**Mean nearest-neighbour distances for a set of crystals of space group Amm2**

For 16 crystals of space group Amm2, the table gives the mean nearest-neighbour distances as calculated with PBE. The calculations were run in SIESTA 5.4.2. The mean atomic mass column does not come from the calculations but from the chemical formula.

```
crystal,mean atomic mass (u),mean nearest-neighbour distance (Å)
HfWO5,63.19,1.92
Al4AsN3,28.11,1.99
CdCoB2,48.24,2.04
Mg3CdF8,28.11,2.05
SrTiO3,36.70,2.07
BaSrCu2O4,52.00,2.08
PbZrO3,69.28,2.14
Nb2CN,52.96,2.20
BaHf2PbO6,79.75,2.20
Sc2ZrHf5N2,110.16,2.39
Ni2Pt4Ge3,123.96,2.50
Ti3Mo3Si4,54.38,2.51
PdPt5SiGe2,139.46,2.53
Pd2Pt4Ge3,134.56,2.55
Zr3Ru2WSi3,82.66,2.59
Ge4Sn3Pb,106.73,2.72
```

The smallest mean nearest-neighbour distance belongs to HfWO5, at 1.92 Å. The largest belongs to Ge4Sn3Pb, at 2.72 Å. Looking down the columns, the crystals with the larger mean nearest-neighbour distance usually also have the higher mean atomic mass. This does not hold for SrTiO3 and HfWO5. Although SrTiO3 has a larger mean nearest-neighbour distance, 2.07 Å against 1.92 Å, its mean atomic mass of 36.70 u is lower than the 63.19 u of HfWO5. Ti3Mo3Si4 and PdPt5SiGe2 are a useful pair here: almost the same mean nearest-neighbour distance (2.51 Å versus 2.53 Å), but a clearly different mean atomic mass (54.38 u versus 139.46 u).